Crystals that contain titanium: calculated maximum atomic spin moment and Fermi velocity

We report the maximum atomic spin moment and Fermi velocity of 12 crystals that contain titanium, calculated at the PBE level with SIESTA 5.4.2. Unlike the other columns, the mean atomic mass is determined by the formula and not by calculation.

| crystal | max. spin moment of an atom (μB) | mean Fermi velocity (×10⁵ m/s) | mean atomic mass (u) |
|---|---|---|---|
| TiGa2 (P6/mmm) | 0.156 | 2.4 | 62 |
| TiIn (WC type) | 0.306 | 2.6 | 81 |
| TiAlCoAg (P4mm) | 0.379 | 2.7 | 60 |
| TiAl2Co (P3m1) | 0.530 | 1.8 | 40 |
| TiAlCoNi (P4mm) | 0.660 | 2.7 | 48 |
| TiCoCu2 (Pmmm) | 0.691 | 3.1 | 58 |
| TiTaAg2 (P4/mmm) | 0.744 | 4.2 | 111 |
| TiAl2Co (R-3m) | 0.807 | 2.4 | 40 |
| TiCo3 (Cu3Au type) | 1.038 | 2.4 | 56 |
| TiAg3 (Cu3Au type) | 1.601 | 2.5 | 93 |
| TiCrN2 (P3m1) | 2.151 | 3.4 | 32 |
| TiFeCoPt (P4mm) | 2.229 | 2.1 | 89 |

Within this set, the maximum atomic spin moment shows no evident dependence on the mean atomic mass. Of the crystals considered, TiFeCoPt has the largest maximum atomic spin moment, at 2.229 μB, whereas TiGa2 has the smallest, at 0.156 μB.